A table of density of states near the Fermi level and pair interaction energy for point defects in crystals that contain niobium

Using the unnamed code with r2SCAN, the density of states near the Fermi level and pair interaction energy were calculated for 6 point defects in crystals that contain niobium, and the table below gives the values.

```
crystal,crystal structure,defect,DOS within 0.4 eV of the Fermi level (states/eV per atom),"pair interaction energy, negative for attraction (eV)"
NbTe2,C2/m,"far pair of Se dopants, cell of 27 atoms",0.431,-0.1
NbAl6W,I4/mmm,"middle pair of Zn dopants, cell of 32 atoms",0.230,0.1
NbS,WC type,"close pair of Se dopants, cell of 36 atoms",0.588,-0.1
Nb5C2N3,Cm,"middle pair of Ta dopants, cell of 30 atoms",0.430,0.0
Ta4NbC4,I4/m,"close pair of S dopants, cell of 36 atoms",0.335,-0.6
NbB2,P6/mmm,"far pair of Al dopants, cell of 54 atoms",0.333,-0.4
```

Of all the entries, NbS (close pair of Se dopants) reaches the highest density of states near the Fermi level and NbAl6W (middle pair of Zn dopants) the lowest density of states near the Fermi level, at 0.588 states/eV per atom and 0.230 states/eV per atom respectively. Within this set, the pair interaction energy and the density of states near the Fermi level do not follow each other in any clear way.